# Calculated formation energy, volume per atom, c-axis Drude plasma energy and product of resistivity and mean free path for crystals of three elements

Each of the 16 crystals of three elements in this table has its formation energy, volume per atom, c-axis Drude plasma energy and product of resistivity and mean free path given, calculated with r2SCAN in the unnamed plane-wave code.

| crystal | formation energy (eV/atom) | volume per atom (Å³) | c-axis Drude plasma energy (eV) | resistivity × mean free path (×10⁻¹⁶ Ω m²) |
|---|---|---|---|---|
| TaNbP2 (P4/mmm) | -0.60 | 16.140 | 7.94 | 5.9 |
| TaSiC2 (R-3m) | 0.09 | 9.763 | 6.35 | 10.8 |
| TiTaGe (I4/mmm) | -0.52 | 17.020 | 3.78 | 14.8 |
| TiWGe4 (P4/mmm) | -0.07 | 15.413 | 3.73 | 14.9 |
| AlGaRu2 (P4/mmm) | -0.53 | 13.366 | 7.37 | 6.0 |
| LiZnGe (P6_3mc) | -0.20 | 16.234 | 8.88 | 10.5 |
| Y3Zn2Ag (P4/mmm) | -0.39 | 23.003 | 3.40 | 14.7 |
| TaAlRu2 (P4/mmm) | -0.75 | 14.549 | 2.44 | 28.1 |
| Al3Co2Ru (P4/mmm) | -0.60 | 11.998 | 3.91 | 14.1 |
| AlRu3Mo2 (P4/mmm) | -0.21 | 14.163 | 4.52 | 6.5 |
| AuPdSn2 (P-3m1) | -0.33 | 21.303 | 6.35 | 11.5 |
| Zn2CuPd (P4/mmm) | -0.33 | 13.227 | 8.34 | 8.1 |
| TiWN (I4_1md) | -0.84 | 11.889 | 3.16 | 14.3 |
| VMoC2 (R3m) | 0.16 | 12.020 | 4.67 | 8.9 |
| BaNi2As2 (I4/mmm) | -0.75 | 20.083 | 2.77 | 11.7 |
| TiMoN (I4_1md) | -0.91 | 11.967 | 2.56 | 13.4 |

The product of resistivity and mean free path ranges from 5.9 ×10⁻¹⁶ Ω m² for TaNbP2 up to 28.1 ×10⁻¹⁶ Ω m² for TaAlRu2. Crystals with a larger product of resistivity and mean free path mostly have a lower c-axis Drude plasma energy. Compare TiTaGe and BaNi2As2. The product of resistivity and mean free path of TiTaGe is larger, 14.8 ×10⁻¹⁶ Ω m² against 11.7 ×10⁻¹⁶ Ω m², but its c-axis Drude plasma energy is higher: 3.78 eV against 2.77 eV. AuPdSn2 and BaNi2As2 have nearly the same product of resistivity and mean free path, 11.5 ×10⁻¹⁶ Ω m² and 11.7 ×10⁻¹⁶ Ω m², but clearly different c-axis Drude plasma energies: 6.35 eV against 2.77 eV.